Below are 18 crystals that contain indium with their maximum zone-centre phonon frequency without LO shift and bulk modulus, each calculated with PBE using VASP.

```
crystal,"max. phonon at Γ, no LO shift (cm⁻¹)",bulk modulus (GPa)
ScInSi2O7 (C2),1107.22,154
InBPN (P3m1),904.47,125
Mg2In2O5 (P6_3/mmc),648.77,127
AlIn3O6 (R3),607.02,163
YSc2InN4 (P4mm),590.12,167
Al2Ga3InP3N3 (P31m),541.90,104
LiInO2 (R-3m),472.05,94
NaSrIn3P4 (P-43m),346.50,44
AlIn3Sb2P2 (Amm2),338.37,49
InAlSb2 (R3m),298.39,42
InAlSb2 (P3m1),295.97,42
In3SbAsP (Imm2),271.55,47
GaInS2 (P4/mmm),230.83,62
InAs (wurtzite),200.32,48
In5Sb4As (I-4m2),185.87,38
MgIn3 (P4/mmm),174.72,36
In6Sb5P (P-3m1),146.95,50
InBi (zinc blende),133.04,30
```

The maximum zone-centre phonon frequency without LO shift and the bulk modulus tend to move in the same direction here, so crystals with a higher maximum zone-centre phonon frequency without LO shift generally have a higher bulk modulus. Compare InAlSb2 (R3m) and In6Sb5P. The maximum zone-centre phonon frequency without LO shift is higher for InAlSb2 (R3m) (298.39 cm⁻¹ against 146.95 cm⁻¹), but the bulk modulus of InAlSb2 (R3m) is lower (42 GPa against 50 GPa), contrary to the trend. In this table, YSc2InN4 has the highest bulk modulus, at 167 GPa, and InBi the lowest, at 30 GPa. Crystals that contain oxygen, 4 in this table, average 134 GPa in bulk modulus, while the others average 63 GPa.